Using SIESTA with PBEsol+D3(BJ), we computed the effective hole mass and band gap of 10 crystals that contain oxygen, and the table reports the results. Relaxation of the crystal structures had been carried out earlier, with PBEsol.

```
crystal           hole mass (mₑ)  band gap (eV)
Mg2Zn3O5 (Cm)                0.8            1.6
Si2As2O (Cmc2_1)             0.6            1.1
MgZn6O7 (R3m)                0.6            1.0
SiCO4 (P2)                   3.9            6.5
La4S3O3 (P2/m)               0.6            1.1
Mg4ZnSnO6 (P2/m)             1.7            1.0
Mg2Al3InO8 (Cm)              3.5            2.9
MgZn5O6 (R3)                 0.6            1.2
SiO2 (I-42d)                 3.2            6.3
Al2GaInO6 (Cm)               3.9            2.1
```

Taking only the 3 crystals that contain silicon, the mean band gap comes to 4.6 eV. Over all other entries it is 1.6 eV. Crystals with a larger effective hole mass tend to have a larger band gap as well, although the trend is not strict. Mg4ZnSnO6 runs against this trend. Its effective hole mass is larger than that of MgZn5O6 (1.7 mₑ against 0.6 mₑ), yet its band gap is smaller (1.0 eV against 1.2 eV). A further exception is found for Al2GaInO6 and SiO2: Al2GaInO6 has the larger effective hole mass (3.9 mₑ against 3.2 mₑ), yet its band gap of 2.1 eV is smaller than the value of 6.3 eV for SiO2.